### Bulk modulus and longitudinal speed of sound of crystals that contain iron

The bulk modulus and longitudinal speed of sound shown below were not measured but calculated, with PET-OMat-S in UPET, for 9 crystals that contain iron. The values of mean atomic mass are not outcomes of the calculations but follow from the formula of each crystal.

\begin{tabular}{lrrr}
\hline
crystal & mean atomic mass (u) & bulk modulus (GPa) & longitudinal speed of sound (km/s) \\
\hline
FeRuSb4 (P2\_12\_12) & 107.33 & 101 & 4.75 \\
FeSi2 (fluorite) & 37.34 & 123 & 6.33 \\
MnFeAgO4 (Imma) & 40.38 & 133 & 5.75 \\
Fe4Ni (Fmmm) & 56.41 & 151 & 5.28 \\
CrFePt2 (P4/mmm) & 124.50 & 165 & 4.75 \\
Fe9Co5Ni2 (P4/mmm) & 57.17 & 169 & 5.51 \\
TiFe2Mo (P4/mmm) & 63.88 & 196 & 6.16 \\
FeNiB8 (C2/m) & 20.10 & 231 & 9.46 \\
Cr3FeC4 (Pmmm) & 32.48 & 283 & 8.87 \\
\hline
\end{tabular}

There is a clear inverse trend between the longitudinal speed of sound and the mean atomic mass. On the whole, the crystals with a higher longitudinal speed of sound show a lower mean atomic mass. An exception can be found in TiFe2Mo and Fe4Ni. With 6.16 km/s, TiFe2Mo has a higher longitudinal speed of sound than Fe4Ni with 5.28 km/s, yet its mean atomic mass (63.88 u) is higher than the mean atomic mass of Fe4Ni (56.41 u).